Computed substitution energy and maximum gap near the Fermi level for a set of chlorine-doped crystals

The following data cover 11 chlorine-doped crystals. For each crystal they give the substitution energy and maximum gap near the Fermi level, calculated with r2SCAN in VASP.

| crystal | crystal structure | defect | substitution energy (eV) | max. gap near the Fermi level (eV) |
|---|---|---|---|---|
| Al2GaF9 | Cmmm | Cl-doped, cell of 24 atoms | 4.04 | 5.4 |
| YScSiO5 | C2 | Cl-doped, cell of 32 atoms | 6.00 | 4.5 |
| BaWO4 | I4_1/a | Cl-doped, cell of 24 atoms | 3.16 | 2.9 |
| SrSe | rock salt | Cl-doped, cell of 32 atoms | 0.80 | 2.7 |
| ZnS | zinc blende | Cl-doped, cell of 32 atoms | 2.06 | 2.6 |
| Mg3TeSeS | Imm2 | Cl-doped, cell of 30 atoms | 1.72 | 2.3 |
| ZnAg2SiS4 | Pc | Cl-doped, cell of 32 atoms | 1.69 | 1.8 |
| Zn5Cd2Se2S5 | R3m | Cl-doped, cell of 42 atoms | 1.10 | 1.6 |
| PbSbS2Br | C2/m | Cl-doped, cell of 30 atoms | −0.33 | 1.3 |
| Cd4Te3S | Pmm2 | Cl-doped, cell of 32 atoms | 0.32 | 0.9 |
| Mg3Pb4Se4S3 | R3m | Cl-doped, cell of 42 atoms | −0.31 | 0.4 |

Of the crystals listed, Cl-doped YScSiO5 has the highest substitution energy, at 6.00 eV. The lowest substitution energy belongs to Cl-doped PbSbS2Br, at −0.33 eV. In most cases, a larger maximum gap near the Fermi level goes with a higher substitution energy. A counterexample is found in Cl-doped SrSe and Cl-doped Mg3TeSeS. With 2.7 eV against 2.3 eV, Cl-doped SrSe has the larger maximum gap near the Fermi level. With 0.80 eV against 1.72 eV, its substitution energy is still lower than that of Cl-doped Mg3TeSeS. A mean substitution energy of 0.89 eV is found for the 7 crystals that contain sulfur. The other crystals give a mean of 3.50 eV. The defect energies assume exchange of atoms with the pure elements. The defects themselves are neutral.